Work function, mean nearest-neighbour distance and surface energy of films with (110) faces

Entries: 17 films with (110) faces. For each, work function, mean nearest-neighbour distance and surface energy as calculated with PBEsol (Quantum ESPRESSO 7.5).

| crystal | crystal structure | film | work function (eV) | mean nearest-neighbour distance (Å) | surface energy (J/m²) |
|---|---|---|---|---|---|
| FeCoB(110) | Fmmm | 3.5 Å | 4.48 | 1.9570 | 2.95 |
| HfCoW(110) | Fmmm | 6.4 Å | 4.38 | 2.5106 | 2.82 |
| Fe2CoNi2(110) | I4mm | 6.9 Å | 4.71 | 2.4115 | 2.75 |
| FeNi(110) | P4/mmm | 3.5 Å | 4.71 | 2.3947 | 2.71 |
| TiAlRu2(110) | Heusler | 8.5 Å | 4.70 | 2.5323 | 2.58 |
| Ni3Cu2(110) | I4/mmm | 7.0 Å | 4.91 | 2.4091 | 2.36 |
| TiSi(110) | rock salt | 5.3 Å | 4.48 | 2.4785 | 2.20 |
| ScRh(110) | CsCl type | 11.3 Å | 4.05 | 2.7033 | 1.79 |
| HfTiN2(110) | P4/mmm | 8.8 Å | 2.40 | 2.1012 | 1.57 |
| NbWC2(110) | P4/mmm | 4.4 Å | 3.91 | 2.0927 | 1.57 |
| HfTiNbN3(110) | I4mm | 8.7 Å | 2.75 | 2.1049 | 1.50 |
| AlPt(110) | CsCl type | 17.3 Å | 4.82 | 2.6030 | 1.18 |
| Sn(110) | I4_1/amd | 6.2 Å | 4.17 | 2.9731 | 0.74 |
| PdPb4(110) | Ccce | 11.8 Å | 3.90 | 2.7956 | 0.58 |
| ZnSnSb2(110) | I-42d | 6.7 Å | 4.71 | 2.6715 | 0.55 |
| Cd(110) | I4/mmm | 13.6 Å | 4.01 | 2.8986 | 0.36 |
| Hg(110) | I4/mmm | 13.4 Å | 4.51 | 3.1547 | 0.27 |

Crystals with a larger mean nearest-neighbour distance mostly have a lower surface energy. Exception: HfCoW(110) has the larger mean nearest-neighbour distance (2.5106 Å vs 2.0927 Å for NbWC2(110)), but its surface energy is higher (2.82 J/m² vs 1.57 J/m²). ScRh(110) and ZnSnSb2(110) match closely in mean nearest-neighbour distance (2.7033 Å vs 2.6715 Å) while differing in surface energy (1.79 J/m² vs 0.55 J/m²). Hg(110) has the largest mean nearest-neighbour distance in the table, 3.1547 Å. FeCoB(110) has the smallest, 1.9570 Å.